For 13 crystals with the half-Heusler structure, we calculated the density of states near the Fermi level and formation energy with LDA in ABINIT, and the results are collected in the table below.

```
crystal  DOS within 0.2 eV of the Fermi level (states/eV per atom)  formation energy (eV/atom)
MgAgAs                                                        0.11                       -0.25
CaAuAs                                                        0.05                       -0.78
MgNiBi                                                        0.46                       -0.25
MgPdBi                                                        0.37                       -0.50
InIrP                                                         0.50                       -0.01
ZnAgSb                                                        0.30                        0.09
CaAuSb                                                        0.07                       -0.88
InNiBi                                                        0.40                       -0.06
MgAgSb                                                        0.16                       -0.27
CaAuBi                                                        0.12                       -0.79
LiMgBi                                                        0.24                       -0.33
InIrBi                                                        0.44                       -0.03
MgCuBi                                                        0.19                       -0.14
```

Crystals with a higher formation energy tend to have a higher density of states near the Fermi level as well. For ZnAgSb and MgNiBi, the trend does not hold: the formation energy is 0.09 eV/atom for ZnAgSb and -0.25 eV/atom for MgNiBi, whereas the density of states near the Fermi level is 0.30 states/eV per atom and 0.46 states/eV per atom, respectively, so the density of states near the Fermi level of ZnAgSb is lower. Likewise, MgAgAs shows a higher formation energy than MgPdBi (-0.25 eV/atom and -0.50 eV/atom, respectively) but a density of states near the Fermi level that is lower (0.11 states/eV per atom against 0.37 states/eV per atom). Averaged over the 3 crystals that contain calcium, the formation energy is -0.82 eV/atom. The remaining ones average -0.18 eV/atom. Among the crystals listed, the highest formation energy is found for ZnAgSb, at 0.09 eV/atom, while CaAuSb has the lowest, at -0.88 eV/atom.